The table below gives the lattice parameter c and elastic constant C33 of 7 crystals of space group P-62m that contain phosphorus, all calculated with PBEsol in VASP 6.6.1.

| crystal | c (Å) | C33 (GPa) |
|---|---|---|
| CaLiP | 4.1084 | 127.2 |
| CaCuP | 4.0580 | 169.1 |
| NaSrP | 4.4475 | 89.4 |
| BaNaP | 4.6450 | 75.4 |
| NaCaP | 4.2782 | 99.6 |
| Ca3Ag3As2P | 4.2061 | 128.0 |
| SrP | 5.9585 | 82.4 |

On the whole, crystals with a larger lattice parameter c have a lower elastic constant C33, though not without exceptions. Ca3Ag3As2P goes against this: its lattice parameter c is larger than that of CaLiP (4.2061 Å against 4.1084 Å), yet its elastic constant C33 is higher (128.0 GPa against 127.2 GPa). CaCuP has the highest elastic constant C33 in the table, at 169.1 GPa, and BaNaP the lowest, at 75.4 GPa.